**Densities of states near the Fermi level of crystals of four elements: calculated values**

Below are 6 crystals of four elements. Their densities of states near the Fermi level were computed at the rVV10 level with VASP. All crystal structures had been optimized with LDA before the calculations. Note on the mass column: it comes from the formula alone, not from the calculations.

\begin{tabular}{lrrr}
\hline
crystal & structure & mean atomic mass (u) & DOS within 0.2 eV of the Fermi level (states/eV per atom) \\
\hline
Mn2CrGaN & P4/mmm & 49 & 0.9 \\
Ti2Si3Sn2C3 & R3m & 45 & 0.5 \\
Hf2Si3Sn2C3 & R3m & 71 & 0.3 \\
Si3Sn2Pb2C3 & R3m & 77 & 0.2 \\
Si3Ge2Sn2C3 & R3m & 50 & 0.2 \\
Hf2Be2AlSb & P-6m2 & 87 & 0.2 \\
\hline
\end{tabular}

The density of states near the Fermi level and the mean atomic mass are roughly opposed here. A higher density of states near the Fermi level generally comes with a lower mean atomic mass. An exception to the trend: Mn2CrGaN has a higher density of states near the Fermi level than Ti2Si3Sn2C3 (0.9 states/eV per atom against 0.5 states/eV per atom), but a higher mean atomic mass (49 u against 45 u).